Computed formation energy, basal-plane phonon-limited resistivity at 300 K and c-axis Drude plasma energy of crystals of two elements

For 11 crystals of two elements, formation energy, basal-plane phonon-limited resistivity at 300 K and c-axis Drude plasma energy were calculated with PBEsol in the unnamed plane-wave code. The table sums up what came out. Mean atomic mass is listed for reference only. It comes from the formula, not from the calculations.

| crystal | structure | mean atomic mass (u) | formation energy (eV/atom) | basal-plane phonon-limited resistivity at 300 K (μΩ cm) | c-axis Drude plasma energy (eV) |
|---|---|---|---|---|---|
| In3Rh2 | P-3m1 | 110.1 | -0.3656 | 13.6 | 5.0 |
| TiAl | P-3m1 | 37.4 | -0.1549 | 34.3 | 2.6 |
| NbPd3 | I4/mmm | 103.0 | -0.4677 | 10.9 | 3.7 |
| W2Mo | P-3m1 | 154.5 | -0.0039 | 5.4 | 8.1 |
| NbMo2 | P-3m1 | 94.9 | -0.0882 | 4.3 | 8.3 |
| ZrAs | NiAs type | 83.1 | -1.1419 | 45.4 | 4.4 |
| TaW2 | CdI2 type | 182.9 | -0.0874 | 3.8 | 7.4 |
| Al2Cu | I4/mcm | 39.2 | -0.1808 | 5.2 | 9.1 |
| V2C | CdI2 type | 38.0 | -0.5369 | 29.0 | 2.6 |
| TiGa3 | I4/mmm | 64.3 | -0.4377 | 11.3 | 4.3 |
| Al2Cu | CdI2 type | 39.2 | -0.0990 | 4.5 | 6.1 |

Sorting by basal-plane phonon-limited resistivity at 300 K mostly sorts by c-axis Drude plasma energy in reverse: crystals with a higher basal-plane phonon-limited resistivity at 300 K generally show a lower c-axis Drude plasma energy. Al2Cu (I4/mcm) goes against this: its basal-plane phonon-limited resistivity at 300 K is higher than that of TaW2 (5.2 μΩ cm against 3.8 μΩ cm), yet its c-axis Drude plasma energy is higher (9.1 eV against 7.4 eV).